### Formation energy and bulk modulus across crystals of space group C2/m

Below are formation energy and bulk modulus of 14 crystals of space group C2/m. The values come from HSE06 calculations run in the unnamed code.

| crystal | formation energy (eV/atom) | bulk modulus (GPa) |
|---|---|---|
| Sr4MnCuO6 | -2.2958 | 89.74 |
| ScIn2Cu3O6 | -1.6426 | 140.02 |
| VMoSi4 | -0.4978 | 211.31 |
| Ba2SrCaLi4Bi4 | -0.9723 | 30.83 |
| NbW4Mo | -0.0637 | 297.60 |
| MgNb2O6 | -2.7745 | 115.74 |
| Mg6TeSe5 | -1.3135 | 62.59 |
| MgAs2O6 | -1.5026 | 52.59 |
| CaMg2Hg3O6 | -1.5893 | 90.24 |
| HfZn3AlGa2 | -0.1991 | 82.29 |
| CdPb5S6 | -0.5719 | 53.93 |
| Cd5PbS6 | -0.6345 | 73.63 |
| HfZn3Al2Ga | -0.1845 | 82.72 |
| NbMoSi4 | -0.5150 | 206.42 |

Sorting by bulk modulus gives no recognisable pattern in formation energy. Mean formation energy: -1.9610 eV/atom for the 5 crystals that contain oxygen, -0.5503 eV/atom for the rest.

Whether all of these crystals can be made is not settled by calculations of this kind. Some are known only on paper.